Here we look at 12 crystals that contain sodium. Their band gaps were calculated with TPSS, using Quantum ESPRESSO, and are collected in the table. The atomic positions and cell shapes come from an earlier relaxation with r2SCAN. Keep in mind that the mean atomic mass needs no calculation of this kind, since the formula alone fixes it.

```
crystal             band gap (eV)  mean atomic mass (u)
NaAuCl2 (P4/mmm)            0.000                  72.7
NaLaHf2O6 (Fm-3m)           3.338                  61.5
Na2PtSi2 (P-3m1)            0.000                  59.4
CsRbNaYCl6 (F-43m)          5.363                  54.3
NaAgCl2 (P4/mmm)            1.542                  50.4
NaLaZr2O6 (Fm-3m)           3.102                  44.0
NaAgF2 (P3m1)               0.766                  42.2
NaY2FeO6 (R-3)              1.228                  35.3
KNaCl2 (P4/mmm)             5.210                  33.2
NaS (CsCl type)             0.000                  27.5
NaS (P-62m)                 1.095                  27.5
NaZnCO3F (P-6m2)            2.504                  23.9
```

Knowing the mean atomic mass of a crystal here tells us little about its band gap.